Calculated formation energy and mean nearest-neighbour distance of crystals that contain oxygen

We calculated the formation energy and mean nearest-neighbour distance of 9 crystals that contain oxygen with SevenNet-0 as implemented in SevenNet, and the table that follows reports the values obtained.

| crystal | formation energy (eV/atom) | mean nearest-neighbour distance (Å) |
|---|---|---|
| BaSrNb6O12 (R3m) | -2.17 | 2.116 |
| Ba2ZrTiO6 (Pmm2) | -3.20 | 2.160 |
| NaLiTa2O6 (R3) | -2.70 | 2.002 |
| Sc2AlRuO6 (R3) | -2.68 | 1.977 |
| BaRu2SnO6 (Imm2) | -1.40 | 2.087 |
| Mg5ZnO6 (P-6m2) | -2.47 | 2.033 |
| Ti3NbO8 (C222) | -2.94 | 1.968 |
| ScAlCu2O4 (P2/m) | -2.22 | 1.894 |
| Ba2TiRuO6 (Fm-3m) | -2.46 | 2.180 |

At the upper end of the formation energy values stands BaRu2SnO6 with -1.40 eV/atom, and at the lower end stands Ba2ZrTiO6 with -3.20 eV/atom. No evident connection between the mean nearest-neighbour distance and the formation energy can be read from the table. The 3 crystals that contain titanium have a mean formation energy of -2.87 eV/atom, while the remaining crystals average -2.27 eV/atom.